Computed ionisation energy and mean nearest-neighbour distance of films with (010) faces

For 8 films with (010) faces, the ionisation energy and mean nearest-neighbour distance listed in the table are results of calculations carried out with VASP at the PBEsol level.

```
crystal          crystal structure    film  ionisation energy (eV)  mean nearest-neighbour distance (Å)
SiGeO4(010)                   Cmmm  12.3 Å                     7.8                                 1.80
ZrTiO4(010)                 P2_1/m   7.7 Å                     7.4                                 1.86
Mg2ZnO3(010)                  Immm   8.5 Å                     5.0                                 2.10
Ga2AsP(010)                     Cm   5.9 Å                     5.5                                 2.36
Al2InAs2P(010)                  Cm   4.1 Å                     5.6                                 2.38
Ga4InAs2P3(010)                 Cm   5.9 Å                     5.2                                 2.38
Al2GaSb3(010)                   Cm  19.6 Å                     4.7                                 2.65
InI(010)                      Cmcm  18.7 Å                     4.6                                 3.20
```

At one end of the range of mean nearest-neighbour distances stands InI(010) with 3.20 Å, at the other SiGeO4(010) with 1.80 Å. In most of these crystals a higher ionisation energy is matched by a smaller mean nearest-neighbour distance, although this holds as a tendency rather than a rule. One pair that goes against it is Al2InAs2P(010) and Mg2ZnO3(010). Although Al2InAs2P(010) has the higher ionisation energy, 5.6 eV compared with 5.0 eV, its mean nearest-neighbour distance of 2.38 Å is larger than the 2.10 Å of Mg2ZnO3(010).